# Point defects in crystals that contain aluminium: maximum atomic spin moment and maximum gap near the Fermi level

The following values of maximum atomic spin moment and maximum gap near the Fermi level were calculated for 6 point defects in crystals that contain aluminium with r2SCAN+D3(BJ)-ATM, using the unnamed code. The crystal structures had been relaxed beforehand with PBEsol.

```json
[
  {"crystal": "TaNbAl2O8", "crystal structure": "Cm", "defect": "Ge-doped, cell of 36 atoms", "max. spin moment of an atom (μB)": 0.199, "max. gap near the Fermi level (eV)": 4.00},
  {"crystal": "AlGa3O6", "crystal structure": "Cm", "defect": "Ga vacancy (site 3 of 3), cell of 29 atoms", "max. spin moment of an atom (μB)": 0.736, "max. gap near the Fermi level (eV)": 2.70},
  {"crystal": "AlAsN2O", "crystal structure": "Cc", "defect": "Hg-doped, cell of 30 atoms", "max. spin moment of an atom (μB)": 0.299, "max. gap near the Fermi level (eV)": 2.63},
  {"crystal": "AlGaS3", "crystal structure": "R3c", "defect": "S-on-Al antisite, cell of 40 atoms", "max. spin moment of an atom (μB)": 0.231, "max. gap near the Fermi level (eV)": 0.57},
  {"crystal": "AlGa3SbAs2P", "crystal structure": "Cm", "defect": "P interstitial, cell of 33 atoms", "max. spin moment of an atom (μB)": 0.216, "max. gap near the Fermi level (eV)": 0.46},
  {"crystal": "Al4GaAsP4", "crystal structure": "R3m", "defect": "Ga-on-As antisite, cell of 70 atoms", "max. spin moment of an atom (μB)": 0.216, "max. gap near the Fermi level (eV)": 0.41}
]
```

The maximum atomic spin moment varies without clear dependence on the maximum gap near the Fermi level in this table. Averaged over the 3 crystals that contain oxygen, the maximum gap near the Fermi level is 3.11 eV, against 0.48 eV for the rest. Of the crystals listed, Ge-doped TaNbAl2O8 has the largest maximum gap near the Fermi level (4.00 eV) and the Ga-on-As antisite in Al4GaAsP4 the smallest maximum gap near the Fermi level (0.41 eV).